### Formation energy, density of states near the Fermi level and mean nearest-neighbour distance for crystals that contain silicon

For this exercise, 16 crystals that contain silicon were calculated with revPBE in Quantum ESPRESSO 7.5, and the table gives their formation energy, density of states near the Fermi level and mean nearest-neighbour distance.

```
crystal      structure  formation energy (eV/atom)  DOS within 0.2 eV of the Fermi level (states/eV per atom)  mean nearest-neighbour distance (Å)
ZrPtRuSi2        I-4m2                      -0.847                                                      0.389                                2.498
CoSi         CsCl type                      -0.334                                                      0.837                                2.421
CoSi          P6_3/mmc                       0.126                                                      0.899                                2.251
NbSiC           P4/nmm                      -0.089                                                      0.486                                1.971
Zr6SiSnB           P-6                      -0.534                                                      0.691                                2.727
Cr6SiSnB           P-6                       0.043                                                      0.969                                2.311
Zr3Si       Cu3Au type                      -0.346                                                      1.016                                3.062
Sc6SiSnB           P-6                      -0.432                                                      1.544                                2.717
CoSi       zinc blende                       0.406                                                      0.525                                2.211
Ti6SiSnB           P-6                      -0.510                                                      0.648                                2.531
Si2GeC           P-4m2                       0.319                                                      0.203                                2.087
ZrNiRuSi2        I-4m2                      -0.768                                                      0.497                                2.464
CoSi         rock salt                       0.154                                                      0.767                                2.339
NiSi2         fluorite                      -0.303                                                      0.310                                2.369
Hf6SiSnB           P-6                      -0.472                                                      0.493                                2.689
WSi2            I4/mmm                      -0.310                                                      0.090                                2.616
```

In this set, no crystal has a mean nearest-neighbour distance above that of Zr3Si (3.062 Å), and none has one below that of NbSiC (1.971 Å). Crystals with a larger mean nearest-neighbour distance mostly have a lower formation energy. A case that runs against it is Zr3Si, whose mean nearest-neighbour distance of 3.062 Å exceeds the 2.498 Å of ZrPtRuSi2, while its formation energy of -0.346 eV/atom is higher than the value for ZrPtRuSi2, -0.847 eV/atom. Comparing Sc6SiSnB with ZrNiRuSi2 gives a further exception. With a mean nearest-neighbour distance of 2.717 Å, Sc6SiSnB lies above ZrNiRuSi2 at 2.464 Å, so Sc6SiSnB has the larger mean nearest-neighbour distance. Even so, its formation energy of -0.432 eV/atom is higher than the -0.768 eV/atom found for ZrNiRuSi2.